### Results for crystals that contain boron: effective electron mass, band gap and effective hole mass

The table lists effective electron mass, band gap and effective hole mass for 7 crystals that contain boron, all calculated with PBEsol in FLEUR MaX-R8.1. Relaxation of the structures had been done with PBE, ahead of the calculations listed here.

```
crystal            electron mass (mₑ)  band gap (eV)  hole mass (mₑ)
AlB3N4 (P3m1)                   0.700            3.4            0.95
B4P3N (P-43m)                   0.444            0.5            0.27
BN (wurtzite)                   0.412            5.0            0.69
B4PN3 (P-43m)                   0.350            1.6            0.42
BP (wurtzite)                   0.344            0.9            0.36
BAs (zinc blende)               0.292            1.1            0.23
InBN2 (P3m1)                    0.159            0.8            0.34
```

The effective hole mass ranged from 0.23 mₑ for BAs to 0.95 mₑ for AlB3N4. On the whole, a larger band gap went with a larger effective hole mass in this table. BAs and InBN2 did not fit the tendency. BAs had the larger band gap, 1.1 eV against 0.8 eV, and still the smaller effective hole mass, 0.23 mₑ against 0.34 mₑ.